### Density of states near the Fermi level and work function of films that contain titanium

Listed below are 14 films that contain titanium together with their density of states near the Fermi level and work function, as obtained from calculations with r2SCAN+SOC in the unnamed code. The underlying structures are those obtained from an earlier relaxation with r2SCAN.

```
crystal	crystal structure	film	DOS within 0.2 eV of the Fermi level (states/eV per atom)	work function (eV)
ZrHfTiN3(010)	Imm2	8.9 Å	0.433	2.154
TiTa2Si2(100)	P4/mbm	13.2 Å	0.552	4.308
Ti5Ru4W(101)	P4/mmm	9.0 Å	0.580	3.656
TiSe(11-20)	NiAs type	6.7 Å	0.658	4.023
Zr3Ti3SiGe2(10-10)	P-62m	6.1 Å	1.226	3.568
TiWO4(100)	I-4m2	5.8 Å	0.454	4.486
Ti3Sn(10-10)	P6_3/mmc	15.2 Å	1.215	4.316
TiAu4(100)	I4/m	9.7 Å	0.596	5.072
Ti2Pd(101)	I4/mmm	5.9 Å	1.204	3.488
TiTaSi4(010)	Amm2	3.5 Å	0.737	4.725
ZrTiN2(110)	P4/mmm	4.4 Å	0.534	2.468
Ti2SiGe(010)	C2/m	5.4 Å	0.825	4.120
TiNb2N3(010)	Cmcm	7.6 Å	0.442	3.822
Ti3In3Ir2(10-10)	P-62m	12.6 Å	0.535	4.181
```

For the crystals considered here, the work function and the density of states near the Fermi level vary largely independently of each other. Although the work function of TiTa2Si2(100) (4.308 eV) is close to that of Ti3Sn(10-10) (4.316 eV), the two differ clearly in density of states near the Fermi level, with 0.552 states/eV per atom against 1.215 states/eV per atom.